**Table of band gaps for crystals of three elements**

The table below lists the band gaps of 11 crystals of three elements, calculated with G0W0@PBE in VASP. The crystal structures were relaxed beforehand with r2SCAN, a different method from the one used for these values. The mean atomic mass is listed for reference and follows from the formula, not from any calculation.

| crystal | structure | band gap (eV) | mean atomic mass (u) |
|---|---|---|---|
| TaNbN2 | Pc | 0.66 | 75.47 |
| Si4Ge5Sn | I-4 | 0.91 | 59.42 |
| HfSiC2 | P3m1 | 1.58 | 57.65 |
| AlGa2As3 | I-4m2 | 1.72 | 65.20 |
| Ag2CO3 | P2_1/m | 1.73 | 45.96 |
| NaCoO2 | R-3m | 1.93 | 28.48 |
| Ga3InP4 | P-4m2 | 2.00 | 55.99 |
| Zr3HfO8 | P4/mmm | 4.78 | 48.35 |
| RbBiF6 | R-3 | 6.76 | 51.05 |
| Na4Br3Cl | Pm-3m | 7.03 | 45.89 |
| Al3GaO6 | R-3 | 7.50 | 24.67 |

The largest band gap belongs to Al3GaO6, at 7.50 eV. The smallest belongs to TaNbN2, at 0.66 eV. In most cases, the crystal with the higher mean atomic mass has the smaller band gap. Compare RbBiF6 and NaCoO2: RbBiF6 has a higher mean atomic mass, 51.05 u against 28.48 u, and still its band gap of 6.76 eV is larger than the 1.93 eV of NaCoO2. Although the mean atomic mass of Ag2CO3 (45.96 u) is close to that of Na4Br3Cl (45.89 u), their band gap differs clearly, 1.73 eV for Ag2CO3 and 7.03 eV for Na4Br3Cl.